### Density and mean nearest-neighbour distance for a set of crystals that contain lithium

I calculated density and mean nearest-neighbour distance for 16 crystals that contain lithium with SevenNet-l3i5, using SevenNet. The results are collected in the table below. The column with the mean atomic mass comes from the formulas, not from the calculations.

```
crystal             density (g/cm³)  mean atomic mass (u)  mean nearest-neighbour distance (Å)
LiCu2F6 (P321)                 4.22                 27.56                               1.9091
LiAlFe4Se8 (F-43m)             5.45                 63.51                               2.4245
Li6AgHg (P4/mmm)               4.18                 43.76                               2.8112
LiS (P6_3/mmc)                 1.98                 19.50                               2.3801
K8LiAlP4 (C2/m)                1.51                 33.61                               2.8650
Li2TaNbO6 (C2)                 5.03                 38.37                               2.0043
BaLiAs (P-6m2)                 4.37                 73.06                               2.9188
Ca3LiRuO6 (R-3c)               3.97                 29.48                               2.0998
LiZrSiAs (P4/nmm)              4.89                 50.29                               2.6389
KLiNb2O6 (R3)                  4.07                 32.78                               2.0019
LiNbMnO4 (P4_322)              4.29                 31.25                               1.9621
LiNbO3 (Cmcm)                  3.32                 29.57                               1.9318
Li2AlPd (F-43m)                4.28                 36.82                               2.6472
LiAg2Ge (Heusler)              7.34                 73.83                               2.7889
LiCoO2 (R-3m)                  5.34                 24.47                               1.9505
NaLiO2 (Cmcm)                  2.19                 15.48                               1.8447
```

Of all the crystals, BaLiAs has the largest mean nearest-neighbour distance, at 2.9188 Å, and NaLiO2 has the smallest, at 1.8447 Å. In most cases I see a higher mean atomic mass go along with a larger mean nearest-neighbour distance. This does not hold for K8LiAlP4 and LiAlFe4Se8. Although K8LiAlP4 has the larger mean nearest-neighbour distance (2.8650 Å against 2.4245 Å), its mean atomic mass of 33.61 u is lower than that of LiAlFe4Se8, 63.51 u. I obtain almost equal mean nearest-neighbour distances for Li6AgHg and LiAg2Ge, 2.8112 Å and 2.7889 Å, yet a mean atomic mass of 43.76 u for Li6AgHg and 73.83 u for LiAg2Ge.